Below are 8 zirconium-doped crystals. For each one, VASP 6.6.1 calculations at the r2SCAN+D3(BJ) level give the gap between filled and empty levels and substitution energy shown.

```
crystal,crystal structure,defect,gap between filled and empty levels (eV),substitution energy (eV)
HfS3,P2_1/m,"Zr-doped, cell of 48 atoms",1.45,-0.1
HfSnS4,P3m1,"Zr-doped, cell of 24 atoms",1.45,0.1
HfIN,R-3m,"Zr-doped, cell of 24 atoms",1.19,0.0
Hf2Se3S,P3m1,"Zr-doped, cell of 24 atoms",0.74,0.0
TiSn2S6,P-3m1,"Zr-doped, cell of 36 atoms",0.71,-3.2
TiS3,P2_1/m,"Zr-doped, cell of 32 atoms",0.62,-1.0
TiSnSeS3,P3m1,"Zr-doped, cell of 36 atoms",0.20,-0.9
WS2,P6_3/mmc,"Zr-doped, cell of 24 atoms",0.00,-0.7
```

Sort the table by substitution energy, and the gap between filled and empty levels mostly increases along with it. The tendency breaks for Zr-doped WS2 and Zr-doped TiSn2S6. With -0.7 eV against -3.2 eV, the substitution energy of Zr-doped WS2 is higher, yet its gap between filled and empty levels (0.00 eV) is smaller than that of Zr-doped TiSn2S6 (0.71 eV). Zr-doped HfSnS4 has the highest substitution energy in the table, 0.1 eV, and Zr-doped TiSn2S6 has the lowest, -3.2 eV. The defect energies assume neutral defects and atoms exchanged with the pure elements.